The values of density of states near the Fermi level and volume per atom shown here for 12 crystals that contain tantalum come from PBEsol calculations carried out in ABINIT.

```
crystal,structure,DOS within 0.2 eV of the Fermi level (states/eV per atom),volume per atom (Å³)
HfTaC,P3m1,0.931,14.62
TiTa3N4,P-6m2,0.451,10.38
TaWMo2,F-43m,0.426,15.91
TaNbMoP3,P-6,0.421,15.07
TaW7,Im-3m,0.419,15.89
Ta2VSiC2,I4mm,0.412,13.01
TaN,rock salt,0.407,10.46
TaSi2,P6_422,0.366,14.30
TiTa3C4,Cmmm,0.313,10.72
HfTa3C4,I4/mmm,0.282,11.21
TiTa2SiC2,I4mm,0.261,13.38
TaAs,WC type,0.140,17.02
```

Across these crystals, the density of states near the Fermi level and the volume per atom do not appear to be related in any obvious way. Of all the entries, HfTaC comes out with the highest density of states near the Fermi level (0.931 states/eV per atom) and TaAs with the lowest density of states near the Fermi level (0.140 states/eV per atom).